Computed values of the density of states near the Fermi level, density, maximum zone-centre phonon frequency without LO shift and minimum optical phonon frequency are given for 9 crystals of three elements. We used PBE+D3(BJ) within CP2K.

```
crystal                DOS within 0.2 eV of the Fermi level (states/eV per atom)  density (g/cm³)  max. phonon at Γ, no LO shift (cm⁻¹)  min. optical phonon at Γ (cm⁻¹)
ZnInAs (half-Heusler)                                                      0.324              6.0                                136.23                           107.22
Ga2TeS2 (I4/mmm)                                                           0.668              5.6                                279.52                            74.47
Ca2ZnBi2 (Ibam)                                                            0.109              6.3                                194.82                            45.04
InAuSb2 (R3m)                                                              0.630              7.2                                165.01                            20.58
NaHgAs (P4/nmm)                                                            0.137              7.1                                183.20                           -37.95
SrSnTe3 (P6_3/mmc)                                                         0.714              5.8                                175.92                           -59.53
Zn2BiBr (R3m)                                                              0.162              5.6                                197.54                           -69.69
SrSnSe3 (P6_3/mmc)                                                         0.497              5.2                                201.23                           -77.56
ZnSiN2 (P-6m2)                                                             0.275              4.3                                714.36                          -226.61
```

At 0.714 states/eV per atom, SrSnTe3 shows the highest density of states near the Fermi level of the set. Ca2ZnBi2 shows the lowest, with 0.109 states/eV per atom. We find no clear trend between the density and the density of states near the Fermi level.

We report imaginary phonon frequencies as negative numbers in the table. Any such entry marks the structure as unstable in its present form.